Volume per atom and density of states near the Fermi level across crystals of three elements

We calculate the volume per atom and density of states near the Fermi level of 11 crystals of three elements with PBEsol, using CP2K 2026.2, and collect the results below.

```
crystal   structure  volume per atom (Å³)  DOS within 0.2 eV of the Fermi level (states/eV per atom)
BaZrGe2      Pmn2_1                  24.1                                                       0.62
La2InNi2     P4/mbm                  21.9                                                       0.66
ZrPd2Si2     I4/mmm                  15.7                                                       0.56
ZrW3Si4        Pmm2                  15.5                                                       0.43
Cu5AuSn2       Pmm2                  15.2                                                       0.27
TiNbSi4        F222                  14.3                                                       0.25
FeCo2Si6      P-3m1                  12.7                                                       0.51
LaFeO3         R-3c                  11.5                                                       0.48
MoSi2C3        P3m1                  11.2                                                       0.24
W4MoN5        P-6m2                  10.1                                                       0.55
Li4RhH4        I4/m                   8.7                                                       0.13
```

At 0.66 states/eV per atom, the density of states near the Fermi level of La2InNi2 is the highest in the set. Li4RhH4 has the lowest, 0.13 states/eV per atom. In general, where the density of states near the Fermi level is higher, the volume per atom is larger too. W4MoN5 and Cu5AuSn2 go the other way. W4MoN5 has the higher density of states near the Fermi level, 0.55 states/eV per atom against 0.27 states/eV per atom, and still its volume per atom is smaller, 10.1 Å³ against 15.2 Å³.